Crystals of space group Fm-3m compared by refractive index and minimum direct gap

We calculate the refractive index and minimum direct gap of 8 crystals of space group Fm-3m with LDA, using Quantum ESPRESSO 7.5, and collect the results in the table below. A relaxation with PBEsol provides the crystal structures used here. Unlike the other columns, the mean atomic mass comes directly from the formula rather than from the calculations.

| crystal | long-wavelength refractive index | mean atomic mass (u) | minimum direct gap (eV) |
|---|---|---|---|
| Rb2SiF6 | 1.404 | 34.8 | 7.029 |
| Cs3AlF6 | 1.530 | 54.0 | 6.313 |
| Cs2NaYCl6 | 1.700 | 59.0 | 4.930 |
| Cs2NaLaCl6 | 1.683 | 64.0 | 4.984 |
| Cs2PtCl6 | 1.816 | 74.8 | 1.871 |
| Cs2GeCl6 | 1.747 | 61.2 | 1.998 |
| Cs2LiLaCl6 | 1.749 | 62.4 | 4.820 |
| Cs2SiF6 | 1.440 | 45.3 | 7.019 |

The refractive index ranges from 1.404 for Rb2SiF6 to 1.816 for Cs2PtCl6. In most cases, the crystal with the higher refractive index has the smaller minimum direct gap. Cs2LiLaCl6 departs from this trend: its refractive index is higher than that of Cs2GeCl6 (1.749 against 1.747), yet its minimum direct gap is larger (4.820 eV against 1.998 eV). Although the refractive index of Cs2GeCl6 (1.747) is close to that of Cs2LiLaCl6 (1.749), the two differ clearly in minimum direct gap, with 1.998 eV and 4.820 eV. The mean refractive index is 1.739 among the 5 crystals that contain chlorine and 1.458 among the others.